Calculated mean nearest-neighbour distance, maximum zone-centre phonon frequency without LO shift and birefringence of crystals of space group P-4m2

Below are calculated values of mean nearest-neighbour distance, maximum zone-centre phonon frequency without LO shift and birefringence for 12 crystals of space group P-4m2. The calculations used PBEsol in VASP 6.6.1. Mean atomic masses are taken from the formulas.

| crystal | mean nearest-neighbour distance (Å) | max. phonon at Γ, no LO shift (cm⁻¹) | birefringence, extraordinary less ordinary index | mean atomic mass (u) |
|---|---|---|---|---|
| Ba2CdSe2F2 | 2.6392 | 278.45 | -0.2326 | 83.29 |
| LuNbO4 | 2.0647 | 655.51 | -0.4032 | 55.31 |
| ZrHf3O8 | 2.0621 | 668.56 | -0.1096 | 62.89 |
| ZrHfSn2O8 | 2.0535 | 705.99 | 0.0100 | 52.93 |
| HfSnO4 | 2.0375 | 685.24 | -0.0636 | 60.20 |
| Zr3TiO8 | 2.0307 | 672.67 | -0.2355 | 37.46 |
| Hf3TiO8 | 2.0168 | 705.58 | -0.2199 | 59.28 |
| ScNbO4 | 2.0056 | 658.75 | -0.4007 | 33.64 |
| ZrHfTi2O8 | 1.9815 | 679.87 | -0.1489 | 41.12 |
| ZrHfGe2O8 | 1.9298 | 737.80 | 0.0166 | 45.25 |
| NbAlO4 | 1.9006 | 735.72 | -0.3761 | 30.65 |
| ZrHfSi2O8 | 1.8305 | 866.62 | 0.0475 | 37.82 |

The birefringence and the maximum zone-centre phonon frequency without LO shift tend to rise together. Some crystals do not follow this. Compare ZrHf3O8 with NbAlO4. The birefringence of ZrHf3O8 is higher, at -0.1096 versus -0.3761. Its maximum zone-centre phonon frequency without LO shift, at 668.56 cm⁻¹ versus 735.72 cm⁻¹, is lower all the same. Averaged over the 3 crystals that contain niobium, the birefringence is -0.3933. Averaged over all others, it is -0.1040. Ba2CdSe2F2 and Zr3TiO8 have nearly the same birefringence, at -0.2326 and -0.2355. Their maximum zone-centre phonon frequency without LO shift differs clearly, at 278.45 cm⁻¹ and 672.67 cm⁻¹. The birefringence is highest for ZrHfSi2O8, with 0.0475. It is lowest for LuNbO4, with -0.4032.

Calculations of this kind do not show whether all of these crystals can be made. Some exist only on paper.